The following 6 crystals that contain germanium are listed with their band gaps, as calculated in VASP with B3LYP. Geometry relaxation was done separately, with rev-vdW-DF2. Mean atomic mass: from the formula, not from the calculations.

| crystal | band gap (eV) | mean atomic mass (u) |
|---|---|---|
| Sc2Ge2Te5 (P-3m1) | 1.560 | 97.0 |
| Sc2Ge2Se5 (P-3m1) | 1.795 | 70.0 |
| ScGe2SbTe5 (P3m1) | 1.073 | 105.6 |
| Sc2Ge2S5 (P-3m1) | 2.001 | 43.9 |
| GeSnTeSe (Pm) | 1.118 | 99.5 |
| GeSnSe2 (Pmn2_1) | 1.361 | 87.3 |

As a tendency, mean atomic mass is lower in crystals whose band gap is larger. Against the tendency: band gap 1.560 eV for Sc2Ge2Te5 and 1.361 eV for GeSnSe2, mean atomic mass 97.0 u and 87.3 u. The mean atomic mass of Sc2Ge2Te5 is thus higher despite its larger band gap. Down one group, with the other element fixed, the band gap decreases step by step: Sc2Ge2S5 2.001 eV, Sc2Ge2Se5 1.795 eV, Sc2Ge2Te5 1.560 eV.